**Crystals that contain indium: calculated basal-plane phonon-limited electron mobility at 300 K, c-axis phonon-limited hole mobility at 300 K and maximum zone-centre phonon frequency without LO shift**

Calculations with r2SCAN in VASP supplied the basal-plane phonon-limited electron mobility at 300 K, c-axis phonon-limited hole mobility at 300 K and maximum zone-centre phonon frequency without LO shift shown here for 7 crystals that contain indium. The mobility also draws on other calculations: HSE06 bands from VASP, and GGA electron–phonon couplings from Quantum ESPRESSO.

```
crystal	structure	basal-plane phonon-limited electron mobility at 300 K (cm²/(V s))	c-axis phonon-limited hole mobility at 300 K (cm²/(V s))	max. phonon at Γ, no LO shift (cm⁻¹)
Al3InN4	P3m1	504.58	0.02	836.1
YSc2InN4	P4mm	323.04	11.57	622.1
Al2InP3	I-4m2	330.17	163.46	439.6
AlInAsP	R3m	1100.67	95.45	419.2
Al2InAs3	I-4m2	3292.26	217.70	377.5
AlGa2InAs4	P-4m2	6121.46	269.97	373.1
Al2InSb3	I-4m2	4286.66	477.62	328.8
```

As a rule, though not always, the entries with a higher maximum zone-centre phonon frequency without LO shift show a lower basal-plane phonon-limited electron mobility at 300 K. Consider Al3InN4 and YSc2InN4. Although the maximum zone-centre phonon frequency without LO shift of Al3InN4 is higher (836.1 cm⁻¹ against 622.1 cm⁻¹), its basal-plane phonon-limited electron mobility at 300 K is higher: 504.58 cm²/(V s) against 323.04 cm²/(V s). Al2InAs3 and AlGa2InAs4 have nearly the same maximum zone-centre phonon frequency without LO shift (377.5 cm⁻¹ and 373.1 cm⁻¹) but clearly different basal-plane phonon-limited electron mobility at 300 K: 3292.26 cm²/(V s) against 6121.46 cm²/(V s).